Calculated minimum direct gap, electron affinity and ionisation energy for sheets that contain selenium

What you see in the table are the minimum direct gap, electron affinity and ionisation energy of 14 sheets that contain selenium, calculated with PBE0@PBE using GPAW. We took the structures as relaxed with r2SCAN+D3(BJ) and did not relax them again.

```
crystal              form  minimum direct gap (eV)  electron affinity (eV)  ionisation energy (eV)
HfSe2        single layer                      3.1                     4.3                     6.4
ZrHf3Se8     single layer                      2.1                     4.3                     6.4
Hf2SeS3      single layer                      2.6                     4.4                     6.9
InSe         single layer                      3.3                     3.1                     6.1
As2Se3       single layer                      3.5                     3.0                     6.3
Hf2Se3S      single layer                      2.2                     4.3                     6.5
GaSe             2 layers                      3.0                     3.2                     6.2
HfSeS            2 layers                      2.5                     4.4                     6.6
AlSe         single layer                      4.0                     2.9                     5.9
WSe2             2 layers                      2.7                     3.0                     5.6
Ga4TeSe3         2 layers                      2.7                     3.2                     5.9
Bi2Se3           2 layers                      1.6                     4.7                     6.2
Zr2Se3S          2 layers                      2.1                     4.5                     6.5
BiSb3Te3Se3  single layer                      1.9                     4.1                     5.7
```

The ionisation energy and the electron affinity mostly go up together here. Where the ionisation energy is higher, the electron affinity is usually larger too. Hf2Se3S and Bi2Se3 go against the trend. Hf2Se3S has the higher ionisation energy of the two (6.5 eV versus 6.2 eV), but its electron affinity of 4.3 eV is smaller than the 4.7 eV we get for Bi2Se3. Averaged over the 4 crystals that contain sulfur, the ionisation energy is 6.6 eV. Over the remaining crystals it is 6.1 eV. The ionisation energy is highest for Hf2SeS3 (6.9 eV) and lowest for WSe2 (5.6 eV).